Using MS2 in GPAW 26.7.0, the band gap and mean nearest-neighbour distance were calculated for 8 single layers, and the results are tabulated below.

| crystal | band gap (eV) | mean nearest-neighbour distance (Å) |
|---|---|---|
| ReSeS | 0.00 | 2.432 |
| FeCl2 | 0.00 | 2.464 |
| FeBr2 | 0.00 | 2.612 |
| ScAsTeSe2 | 0.29 | 2.731 |
| Sc2Te2Se | 0.96 | 2.787 |
| FeI2 | 0.00 | 2.812 |
| ScBiTeSe2 | 0.85 | 2.835 |
| SnI2 | 2.22 | 3.185 |

Sc2Te2Se and FeI2 have nearly the same mean nearest-neighbour distance (2.787 Å and 2.812 Å) but clearly different band gap: 0.96 eV against 0.00 eV. Where the mean nearest-neighbour distance is larger, the band gap is mostly larger too. Compare FeI2 with ScAsTeSe2: the mean nearest-neighbour distance is 2.812 Å against 2.731 Å, so larger for FeI2, while the band gap of FeI2 is smaller, 0.00 eV against 0.29 eV. Splitting the table, the 3 crystals that contain iron give a mean band gap of 0.00 eV, and the rest give 0.86 eV.